Crystals of three elements: computed Debye temperature, minimum optical phonon frequency and mean nearest-neighbour distance

For 11 crystals of three elements, the Debye temperature, minimum optical phonon frequency and mean nearest-neighbour distance were calculated with MACE-MPA-0 using MACE. The values are given below.

```
crystal	elastic Debye temperature (K)	min. optical phonon at Γ (cm⁻¹)	mean nearest-neighbour distance (Å)
Si3N2O3 (Cmc2_1)	844	141	1.75
Sc5InN6 (P2/m)	763	121	2.25
TaW2N3 (Cm)	483	113	2.16
Sc2SiO5 (Cmc2_1)	665	112	1.86
NiIrSi2 (Pmc2_1)	395	89	2.33
Ga3AsP2 (P3m1)	364	66	2.40
GePb4C3 (P-43m)	204	64	2.40
LiMgGa2 (P2/m)	280	48	2.83
Zn8Se3S5 (P3m1)	306	28	2.39
TiInO3 (cubic perovskite)	507	-141	2.13
BaTiO3 (cubic perovskite)	590	-234	2.18
```

Mean nearest-neighbour distance and Debye temperature run roughly against each other: the crystals with a larger mean nearest-neighbour distance mostly have a lower Debye temperature. An exception is found for Sc5InN6 and TiInO3: Sc5InN6 has the larger mean nearest-neighbour distance of the two (2.25 Å against 2.13 Å), yet its Debye temperature is higher (763 K against 507 K). The mean Debye temperature is 697 K for the 3 crystals that contain nitrogen and 414 K for all others in the table. Any phonon frequency shown with a minus sign is imaginary. Its presence means that the structure cannot be regarded as stable in this form.